We computed minimum direct gap and mean nearest-neighbour distance with r2SCAN in the unnamed plane-wave code for 13 single layers that contain selenium, and the table gives the results.

| crystal | minimum direct gap (eV) | mean nearest-neighbour distance (Å) |
|---|---|---|
| HfTiSe4 | 0.23 | 2.59 |
| ZrTiSe4 | 0.42 | 2.60 |
| Ga6TeSe3S2 | 2.53 | 2.43 |
| Nb2GaInSe4S4 | 0.37 | 2.43 |
| PtGe2Se3S3 | 0.97 | 2.43 |
| Y2Se2O | 0.47 | 2.51 |
| PtSn2Se3S3 | 1.56 | 2.52 |
| Zr2SeS3 | 1.29 | 2.59 |
| SnSe2 | 1.46 | 2.72 |
| YSbTe2Se | 1.41 | 2.94 |
| Al6TeSe3S2 | 2.32 | 2.42 |
| Al2TeSe | 2.50 | 2.55 |
| In6TeSe3S2 | 2.03 | 2.62 |

At one end of the minimum direct gap range we find Ga6TeSe3S2 with 2.53 eV, and at the other end HfTiSe4 with 0.23 eV. In this table, the mean nearest-neighbour distance and the minimum direct gap show no clear relation to each other. The 5 crystals that contain tellurium have a mean minimum direct gap of 2.16 eV, and the others one of 0.85 eV.